### Crystals of two elements: calculated formation energy and volume per atom

For each of the 17 crystals of two elements below, the formation energy and volume per atom were calculated with SevenNet-l3i5, using SevenNet.

| crystal | formation energy (eV/atom) | volume per atom (Å³) |
|---|---|---|
| NaF (rock salt) | -2.7598 | 12.96 |
| TmN (rock salt) | -1.8606 | 13.92 |
| TaN (WC type) | -1.1820 | 10.96 |
| TiC (rock salt) | -0.9056 | 10.18 |
| MoSi2 (I4/mmm) | -0.5140 | 13.61 |
| CoSi2 (fluorite) | -0.4944 | 12.88 |
| NbSi2 (Cmcm) | -0.4924 | 15.24 |
| TiFe2 (P6_3/mmc) | -0.3355 | 12.56 |
| CoAs (Pnma) | -0.3287 | 13.44 |
| WC (WC type) | -0.2064 | 10.60 |
| Mg4N (Pm-3m) | -0.1253 | 16.58 |
| GaAg2 (P-62m) | -0.0508 | 17.46 |
| Cu3Au (Cu3Au type) | -0.0370 | 13.43 |
| IrRu5 (R32) | -0.0308 | 14.04 |
| Ge9Pb (Imm2) | 0.0631 | 25.45 |
| Si5Pb3 (C222) | 0.3259 | 22.54 |
| SiSn (rock salt) | 0.3472 | 22.66 |

As a rule, though not always, a larger volume per atom comes with a higher formation energy. TmN and WC run against this trend. The volume per atom of TmN is larger (13.92 Å³ versus 10.60 Å³), while its formation energy is lower (-1.8606 eV/atom versus -0.2064 eV/atom).

Likewise, NbSi2 has a larger volume per atom than Cu3Au (15.24 Å³ and 13.43 Å³ respectively), although its formation energy, -0.4924 eV/atom, is lower than the -0.0370 eV/atom found for Cu3Au. SiSn has the highest formation energy in the table, at 0.3472 eV/atom, while NaF has the lowest, at -2.7598 eV/atom.